Below are the volume per atom and band gap of 7 crystals with the rock-salt structure, all computed with revPBE+D3(BJ) using Quantum ESPRESSO 7.5.

<table>
<tr><th>crystal</th><th>volume per atom (Å³)</th><th>band gap (eV)</th></tr>
<tr><td>LiCl</td><td>15.7</td><td>7.0</td></tr>
<tr><td>NaCl</td><td>21.7</td><td>5.5</td></tr>
<tr><td>NaBr</td><td>25.7</td><td>4.5</td></tr>
<tr><td>AgBr</td><td>23.3</td><td>0.8</td></tr>
<tr><td>CuBr</td><td>18.3</td><td>0.2</td></tr>
<tr><td>CdO</td><td>13.3</td><td>0.0</td></tr>
<tr><td>AuBr</td><td>22.7</td><td>0.0</td></tr>
</table>

Across these crystals, volume per atom and band gap do not follow each other in any clear way.